Calculations with LDA in Quantum ESPRESSO 7.5 gave the band gap and density listed here. The table holds 12 crystals of space group Cmmm that contain oxygen. The mean atomic mass is not a calculated result. It follows from the formula.

```
crystal     band gap (eV)  density (g/cm³)  mean atomic mass (u)
WSiO4                0.00             8.42                 45.99
IrWO4                0.00            11.36                 73.34
Sr2CaPb3O9           0.00             7.45                 65.39
NbWO4                0.00             8.49                 56.79
VRuO4                0.00             6.21                 36.00
TaNbO4               0.00             8.17                 56.31
TiPbO4               0.89             7.46                 53.18
NbAlO4               1.40             5.08                 30.65
TaAlO4               1.81             7.44                 45.32
ZrTiO4               2.16             4.99                 33.85
HfSnO4               2.43             8.28                 60.20
ZrHfO4               3.66             7.59                 55.62
```

IrWO4 has the highest density, at 11.36 g/cm³. ZrTiO4 has the lowest, at 4.99 g/cm³. Crystals with a higher density mostly have a higher mean atomic mass as well. WSiO4 and Sr2CaPb3O9 are one exception. The density of WSiO4 is higher (8.42 g/cm³ against 7.45 g/cm³). But its mean atomic mass is lower (45.99 u against 65.39 u). Compare Sr2CaPb3O9 and WSiO4. The atoms of Sr2CaPb3O9 are heavier, but each takes up 14.578 Å³, while in WSiO4 each takes up 9.068 Å³. Density equals mean atomic mass over volume per atom. So the larger volume makes Sr2CaPb3O9 the less dense crystal. For the 3 crystals that contain tungsten, the mean density comes to 9.42 g/cm³. For all other crystals, it comes to 6.96 g/cm³. Compare Sr2CaPb3O9 and TaAlO4. The density is almost equal (7.45 g/cm³, 7.44 g/cm³). The mean atomic mass is not (65.39 u, 45.32 u).

Keep in mind that LDA usually underestimates volumes a little. The densities are therefore a little high.